The 12 crystals of space group Cmmm in the following table were each treated with PBEsol in VASP, and the table shows the calculated mean nearest-neighbour distance, maximum atomic spin moment and formation energy.

| crystal | mean nearest-neighbour distance (Å) | max. spin moment of an atom (μB) | formation energy (eV/atom) |
|---|---|---|---|
| MnNi7 | 2.4487 | 3.1 | -0.031 |
| MnAu3 | 2.8243 | 3.9 | 0.054 |
| VGaSe4 | 2.4508 | 0.4 | -0.347 |
| MnCu3 | 2.5503 | 3.3 | 0.158 |
| La3Sc2TiO9 | 2.0946 | 0.3 | -3.407 |
| MnNi5Pt2 | 2.5455 | 3.3 | -0.110 |
| MnAg3 | 2.8321 | 3.8 | 0.224 |
| FeAg | 2.6142 | 2.8 | 0.449 |
| FeMo | 2.5747 | 2.0 | 0.099 |
| InCuF4 | 2.1245 | 0.2 | -1.915 |
| VNF | 1.9180 | 1.4 | -1.457 |
| Co2NiCu | 2.4272 | 1.6 | 0.108 |

Crystals with a larger maximum atomic spin moment tend to have a larger mean nearest-neighbour distance as well, although the trend is not perfect. The trend does not hold everywhere. Compare MnNi5Pt2 and FeAg, with a maximum atomic spin moment of 3.3 μB and 2.8 μB respectively. Although MnNi5Pt2 has the larger maximum atomic spin moment, its mean nearest-neighbour distance of 2.5455 Å is smaller than the 2.6142 Å found for FeAg. The series MnCu3 3.3 μB, MnAg3 3.8 μB, MnAu3 3.9 μB differs in one element only, taken successively down its group. Along it, the maximum atomic spin moment rises each time.